**Calculated volume per atom, maximum atomic spin moment and formation energy of crystals of space group I4/mmm that contain oxygen**

Scope: 9 crystals of space group I4/mmm that contain oxygen. Quantities: volume per atom, maximum atomic spin moment and formation energy. Method: PBE+U, run in VASP 6.6.1.

| crystal | volume per atom (Å³) | max. spin moment of an atom (μB) | formation energy (eV/atom) |
|---|---|---|---|
| Co6SnO8 | 13.8 | 2.64 | -1.277 |
| Fe6PbO8 | 15.1 | 3.73 | -1.388 |
| La2Gd2Ni3O10 | 12.0 | 6.85 | -2.620 |
| Sr5V2InO10 | 14.5 | 1.47 | -2.798 |
| K2La2V3O10 | 13.3 | 1.01 | -2.905 |
| Ba3Mn2O5F2 | 15.4 | 3.98 | -2.941 |
| La4Mn3O10 | 13.2 | 4.22 | -3.053 |
| Ba3V2O5F2 | 15.4 | 1.82 | -3.142 |
| Sr2NbVO6 | 13.1 | 1.78 | -3.150 |

The extremes of maximum atomic spin moment are 6.85 μB for La2Gd2Ni3O10 and 1.01 μB for K2La2V3O10. Sorting by formation energy gives no clear ordering of the maximum atomic spin moment. Mean maximum atomic spin moment: 1.52 μB for the 4 crystals that contain vanadium, 4.28 μB for the rest. The formation energy of K2La2V3O10, -2.905 eV/atom, is close to that of Ba3Mn2O5F2, -2.941 eV/atom. Their maximum atomic spin moments differ clearly: 1.01 μB against 3.98 μB.